Table of density, shear modulus and Debye temperature for crystals of space group Cc

For 15 crystals of space group Cc, the density, shear modulus and Debye temperature were calculated in UPET 0.3.1 with PET-MAD-S 1.6, and the table collects the results. The mean atomic mass came from the formula, not from the calculations.

<table>
<tr><th>crystal</th><th>density (g/cm³)</th><th>mean atomic mass (u)</th><th>shear modulus (GPa)</th><th>elastic Debye temperature (K)</th></tr>
<tr><td>Cu2HgSiTe3Se</td><td>6.3</td><td>102.2</td><td>15.3</td><td>174</td></tr>
<tr><td>BaSeS</td><td>4.3</td><td>82.8</td><td>12.3</td><td>178</td></tr>
<tr><td>AlGa2Cd3Bi3Te3</td><td>6.2</td><td>126.1</td><td>18.9</td><td>180</td></tr>
<tr><td>NaHgAsS3</td><td>4.6</td><td>65.8</td><td>12.7</td><td>192</td></tr>
<tr><td>InAuS3</td><td>5.6</td><td>81.6</td><td>16.1</td><td>193</td></tr>
<tr><td>GaInTeS2</td><td>4.3</td><td>75.3</td><td>15.8</td><td>205</td></tr>
<tr><td>MgCd2TeS2</td><td>4.5</td><td>73.5</td><td>16.6</td><td>214</td></tr>
<tr><td>Ga2TeSeS</td><td>4.6</td><td>75.6</td><td>20.6</td><td>231</td></tr>
<tr><td>LiPSe2</td><td>3.7</td><td>49.0</td><td>15.2</td><td>238</td></tr>
<tr><td>GaCuTeS</td><td>5.4</td><td>73.2</td><td>29.5</td><td>275</td></tr>
<tr><td>AlAuS3</td><td>5.2</td><td>64.0</td><td>27.6</td><td>278</td></tr>
<tr><td>Si5GeP8</td><td>2.6</td><td>32.9</td><td>36.2</td><td>447</td></tr>
<tr><td>TiWO5</td><td>6.5</td><td>44.5</td><td>62.5</td><td>456</td></tr>
<tr><td>ZrTi3Si4</td><td>4.6</td><td>43.4</td><td>92.3</td><td>590</td></tr>
<tr><td>HfSi3Ge2N8</td><td>5.1</td><td>37.1</td><td>94.2</td><td>621</td></tr>
</table>

On the whole, the shear modulus rose with the Debye temperature, though not in every case. LiPSe2 and AlGa2Cd3Bi3Te3 went against this. LiPSe2 had the higher Debye temperature, 238 K against 180 K, but its shear modulus, 15.2 GPa, was lower than the 18.9 GPa of AlGa2Cd3Bi3Te3.